This screening covers 11 films that contain oxygen. For each crystal, the band gap and surface energy were computed at the PBE level using CP2K.

\begin{tabular}{lrrrr}
\hline
crystal & crystal structure & film & band gap (eV) & surface energy (J/m²) \\
\hline
BaHfO2(11-20) & R3m & 3.7 Å & 0.000 & 0.12 \\
YCuTeO(11-20) & P3m1 & 6.0 Å & 1.371 & 0.18 \\
LiInO(110) & P4/mmm & 4.3 Å & 0.000 & 0.46 \\
Hf2S3O(001) & P2\_1 & 13.1 Å & 1.480 & 0.66 \\
Li2PdO2(010) & Immm & 3.8 Å & 1.225 & 0.67 \\
TiCuO2(11-20) & R-3m & 4.4 Å & 0.000 & 0.97 \\
ZrO2(001) & P2\_1/c & 10.6 Å & 3.921 & 1.24 \\
ScAlO3(11-20) & R3c & 5.1 Å & 3.769 & 1.38 \\
MgHf2O5(001) & Cmcm & 5.2 Å & 3.306 & 1.70 \\
ZrHf2TiO8(010) & Cmm2 & 3.4 Å & 0.000 & 1.93 \\
LiCoO2(11-20) & R-3m & 8.5 Å & 0.000 & 2.14 \\
\hline
\end{tabular}

Within this set, the band gap does not follow the surface energy in any evident way. The surface energy of LiCoO2(11-20) is the highest in this set, at 2.14 J/m². At the other end, BaHfO2(11-20) has a surface energy of 0.12 J/m².